We list 12 crystals that contain gallium in the table below. Each row shows the bulk modulus, volume per atom and elastic constant C11 of one crystal. These values were computed with r2SCAN+rVV10 in the unnamed code.

| crystal | structure | bulk modulus (GPa) | volume per atom (Å³) | C11 (GPa) |
|---|---|---|---|---|
| Ga3InTeSe3 | P3m1 | 29 | 27.21 | 86.60 |
| Ga2TeSe | P6_3mc | 29 | 27.48 | 89.15 |
| MnGa2S4 | P-3m1 | 43 | 20.58 | 116.18 |
| GaCuSe2 | P-4m2 | 74 | 21.50 | 123.79 |
| GaAlAs2 | P-4m2 | 76 | 22.62 | 146.55 |
| AlGa2In2P5 | I-4m2 | 82 | 22.23 | 150.02 |
| GaAlP2 | P3m1 | 91 | 20.29 | 168.46 |
| AlGaPN | P3m1 | 117 | 15.39 | 179.56 |
| GaP | P6_3/mmc | 43 | 24.66 | 206.06 |
| ScAlGa2O6 | P-6m2 | 203 | 10.48 | 299.07 |
| GaAlN2 | P3m1 | 207 | 10.84 | 387.11 |
| GaN | P-6m2 | 101 | 13.14 | 435.96 |

The elastic constant C11 ranges from 86.60 GPa for Ga3InTeSe3 to 435.96 GPa for GaN. Where the bulk modulus is higher, the elastic constant C11 is usually higher too. AlGa2In2P5 and GaP go against this tendency. The bulk modulus of AlGa2In2P5 is higher, at 82 GPa against 43 GPa. Yet its elastic constant C11 is lower, at 150.02 GPa against 206.06 GPa. Of the crystals in the table, 3 contain nitrogen. For these, the elastic constant C11 averages 334.21 GPa. For the rest, it averages 153.99 GPa.